We calculate the band gaps of 9 crystals that contain germanium with LAK, running VASP, and collect the results in this table. We take the crystal structures from relaxations carried out with PBEsol. The mean atomic mass column needs only the formula of each crystal, not a calculation.

| crystal | structure | band gap (eV) | mean atomic mass (u) |
|---|---|---|---|
| HfTiGe2O6 | P4/mmm | 1.68 | 46.76 |
| Hf3Ge3N8 | R-3m | 0.26 | 61.82 |
| Ge2TeS | P4/mmm | 0.00 | 76.23 |
| ZrGeTe | P4/nmm | 0.00 | 97.15 |
| Si2Ge4SnPb | Fmm2 | 0.00 | 84.07 |
| Ca2GeO4 | P2_1/c | 4.70 | 30.97 |
| GeSnO4 | C2 | 3.03 | 42.56 |
| Si3GeO8 | Pmmm | 5.11 | 23.74 |
| Sc2GeTe2Se2 | I-4m2 | 0.33 | 82.24 |

The 4 crystals that contain oxygen have a mean band gap of 3.63 eV. The others average 0.12 eV. The mean atomic mass and the band gap tend to move in opposite directions: a higher mean atomic mass usually comes with a smaller band gap. Sc2GeTe2Se2 breaks the pattern relative to Hf3Ge3N8. Its mean atomic mass is higher (82.24 u against 61.82 u), while its band gap is larger (0.33 eV against 0.26 eV).